Calculations with LDA in GPAW gave the band gaps for 14 crystals of space group Cc, which are tabulated below. The geometries were taken from an earlier relaxation with r2SCAN. Unlike the other columns, the mean atomic mass was derived from the formula rather than calculated.

```
crystal,mean atomic mass (u),band gap (eV)
Mg2HfGeO6,39.6,3.145
NaH3SO5,13.8,5.397
MgZn3O4,35.6,1.308
SiO2,20.0,5.534
GaInS3,56.1,1.098
SiGeO4,27.5,4.543
MgZnSiGeO6,28.6,3.164
AlInS3,47.6,1.427
GaIn2AsP2,72.7,0.312
Cu2SnTe3,104.8,0.000
Na4SnO3,32.3,1.837
Si3Ge3N8,29.6,3.500
Ca2MgS3,33.4,3.217
SnSeS,76.6,1.343
```

- Among these crystals, the band gap was largest for SiO2, with 5.534 eV, and smallest for Cu2SnTe3, with 0.000 eV.
- A larger band gap was, as a rule, accompanied by a lower mean atomic mass.
- One deviation concerned AlInS3 and MgZn3O4. Although AlInS3 had the larger band gap, with 1.427 eV against 1.308 eV, its mean atomic mass (47.6 u) was higher than that of MgZn3O4 (35.6 u).
- A second deviation was observed for SnSeS, whose band gap of 1.343 eV exceeded the 1.098 eV of GaInS3, and whose mean atomic mass of 76.6 u was nonetheless higher than that of GaInS3 (56.1 u).
- A mean band gap of 4.185 eV was found for the 4 crystals that contain silicon, and one of 1.908 eV for the rest.